Crystals that contain yttrium: calculated band gap and density

Calculations with PBEsol in Quantum ESPRESSO supplied the band gap and density shown here for 12 crystals that contain yttrium.

| crystal | structure | band gap (eV) | density (g/cm³) |
|---|---|---|---|
| YGaCu2O4 | Imm2 | 1.24 | 5.6 |
| YScB4 | Pmmm | 0.00 | 4.5 |
| LaYRu6Si4 | Pmmm | 0.00 | 8.2 |
| YScN2 | Cm | 0.00 | 5.3 |
| YMnO3 | Pnma | 0.00 | 5.8 |
| Y2InPdPb4 | P4/mmm | 0.00 | 10.4 |
| YGaN2 | P4/mmm | 0.00 | 6.2 |
| Y3In2N5 | R-3m | 0.79 | 6.9 |
| LaYB6C6 | R3m | 0.00 | 4.5 |
| Y5AlAs6 | P-6m2 | 0.00 | 4.5 |
| YB3C3 | R3m | 0.78 | 3.9 |
| YScBN3 | Imm2 | 0.78 | 4.5 |

Y2InPdPb4 has the highest density in the table, at 10.4 g/cm³, and YB3C3 the lowest, at 3.9 g/cm³. In this set, knowing the density of a crystal says little about its band gap. Averaged over the 4 crystals that contain boron, the density is 4.3 g/cm³. For the rest, it is 6.6 g/cm³. Usually, PBEsol gives band gaps smaller than those measured. Whether every one of these crystals can be made is not shown by calculations like these, and some exist only on paper.